### Exercise: mean nearest-neighbour distance, band gap and density across crystals that contain oxygen

The table below lists the calculated mean nearest-neighbour distance, band gap and density of 18 crystals that contain oxygen, obtained with HISS+SOC in the unnamed plane-wave code.

```
crystal   structure  mean nearest-neighbour distance (Å)  band gap (eV)  density (g/cm³)
SrPtS2O        Cmcm                                 2.36           1.90            6.135
Ba2IrO4      I4/mmm                                 2.20           0.00            8.323
CdO        wurtzite                                 2.18           1.87            6.668
Ba2ZnWO6      Fm-3m                                 2.12           5.30            7.789
PdIrO2         R-3m                                 2.00           0.00           11.072
MgBi2O6        C2/m                                 2.00           2.62            7.513
PdRhO2         R-3m                                 1.99           0.00            8.483
SrW2O6         C2/m                                 1.95           3.08            7.356
GeSn3O8        Cmmm                                 1.95           4.42            6.970
CoPdO2         R-3m                                 1.91           0.00            8.135
WO3       ReO3 type                                 1.88           2.15            7.225
MgTa2O6        C2/m                                 1.87           7.05            7.278
MgNb2O6        C2/m                                 1.86           6.46            4.630
BeO       rock salt                                 1.80          11.70            3.568
MgV2O6         C2/m                                 1.71           5.14            3.154
MgAs2O6        C2/m                                 1.70           6.00            4.048
BeO        wurtzite                                 1.64          10.99            3.072
MgP2O6         C2/m                                 1.57           8.59            2.993
```

At the top of the range stands PdIrO2, with a density of 11.072 g/cm³. At the bottom stands MgP2O6, with 2.993 g/cm³. Next, set density against band gap. On the whole, the crystals with a higher density are those with a smaller band gap. Against the tendency, Ba2ZnWO6 combines a higher density than SrPtS2O (7.789 g/cm³ against 6.135 g/cm³) with a band gap that is larger (5.30 eV against 1.90 eV). We find a further exception in SrW2O6 and CdO. Although SrW2O6 has the higher density of the two, 7.356 g/cm³ compared with 6.668 g/cm³, its band gap (3.08 eV) is larger than that of CdO (1.87 eV). Along MgV2O6 3.154 g/cm³, MgNb2O6 4.630 g/cm³, MgTa2O6 7.278 g/cm³, where one element moves down its group, the density goes up with each step. The 3 crystals that contain palladium have a mean density of 9.230 g/cm³. The others average 5.781 g/cm³.